Crystals of three elements: minimum direct gaps

This table holds calculated minimum direct gaps for 11 crystals of three elements. The method is mTASK, and the program is VASP. The geometries come from an earlier relaxation with r2SCAN, not from the method used for the values. The mean atomic mass is not a calculated result. It follows from the formula.

| crystal | minimum direct gap (eV) | mean atomic mass (u) |
|---|---|---|
| ZnCd2Te3 (P3m1) | 1.994 | 112.17 |
| GaIn3As4 (Pmm2) | 0.680 | 89.23 |
| ZrSnO4 (P2_1/c) | 4.505 | 45.66 |
| IrSbTe (P2_13) | 1.545 | 147.19 |
| TlAgTe (Pnma) | 1.444 | 146.62 |
| ZnGeAs2 (I-42d) | 1.112 | 71.96 |
| BeGeAs2 (I-42d) | 1.920 | 57.87 |
| CdGeP2 (P-4m2) | 0.639 | 61.75 |
| Li2PbF6 (P321) | 5.286 | 37.23 |
| IrSbS (P2_13) | 2.141 | 115.35 |
| CsPbI3 (Cmcm) | 3.787 | 144.16 |

The mean atomic mass and the minimum direct gap vary here without any clear connection.